The table below lists the defect formation energy and maximum shift of a host atom of 9 nitrogen interstitials, as I calculated them with PET-OMat-S in UPET.

| crystal | crystal structure | defect | defect formation energy (eV) | max. shift of a host atom (Å) |
|---|---|---|---|---|
| Mg2SiSnN4 | I-4 | N interstitial, cell of 33 atoms | 3.31 | 0.8 |
| HfTiN2 | P4/mmm | N interstitial, cell of 33 atoms | 2.46 | 0.7 |
| In2Co3S2 | R-3m | N interstitial, cell of 29 atoms | 1.43 | 0.5 |
| Ti6SeS5 | P-6m2 | N interstitial, cell of 37 atoms | 1.20 | 0.5 |
| Na2MnCoAs2 | P-4m2 | N interstitial, cell of 25 atoms | 1.08 | 0.4 |
| Cu2As | P4/nmm | N interstitial, cell of 25 atoms | 2.21 | 0.4 |
| TiTaC2 | R-3m | N interstitial, cell of 29 atoms | 3.87 | 0.2 |
| ZrHfCN | P4/mmm | N interstitial, cell of 33 atoms | 2.91 | 0.2 |
| Ag | fcc | N interstitial, cell of 28 atoms | 2.96 | 0.1 |

In this table the highest defect formation energy belongs to the N interstitial in TiTaC2, with 3.87 eV, and the lowest defect formation energy to the N interstitial in Na2MnCoAs2, with 1.08 eV. There is no clear tendency linking the defect formation energy with the maximum shift of a host atom among these crystals.

The defects carry no charge, and each energy assumes that atoms are exchanged with the pure elements.